Table of band gaps: crystals that contain molybdenum

I used GPAW 26.7.0 with HSE06@PBE to calculate the band gaps of the 12 crystals that contain molybdenum in this table. The geometries come from an earlier relaxation with rev-vdW-DF2. Unlike the other columns, the mean atomic mass follows directly from the formula.

```
crystal,structure,mean atomic mass (u),band gap (eV)
WMo3Te2S6,Pm,76.60,1.24
WMo3O12,Cm,41.48,3.13
Mo4Te3Se5,Pm,96.79,1.15
MoCl2O2,Pmc2_1,39.77,3.43
Mo4Te7S,Cm,109.09,0.96
WMo3Te6Se2,Pm,116.27,1.13
WMoSe4,P-6m2,99.28,1.31
WMo3S8,Pmm2,60.68,1.38
WMoSe2S2,P-6m2,83.64,1.40
MoSnO5,P2_1/m,42.09,4.09
Mo2TeS3,Pmn2_1,69.28,0.74
MoSeS,P-6m2,68.99,1.24
```

On the whole, the mean atomic mass is lower where the band gap is larger. One pair that does not fit is WMoSe4 (band gap 1.31 eV, mean atomic mass 99.28 u) and Mo2TeS3 (band gap 0.74 eV, mean atomic mass 69.28 u). The band gap of WMoSe4 is larger, and still its mean atomic mass is higher. I see the same break in the pattern for WMoSe2S2 compared with MoSeS. WMoSe2S2 has a larger band gap, 1.40 eV to 1.24 eV, while its mean atomic mass (83.64 u) is higher than that of MoSeS (68.99 u).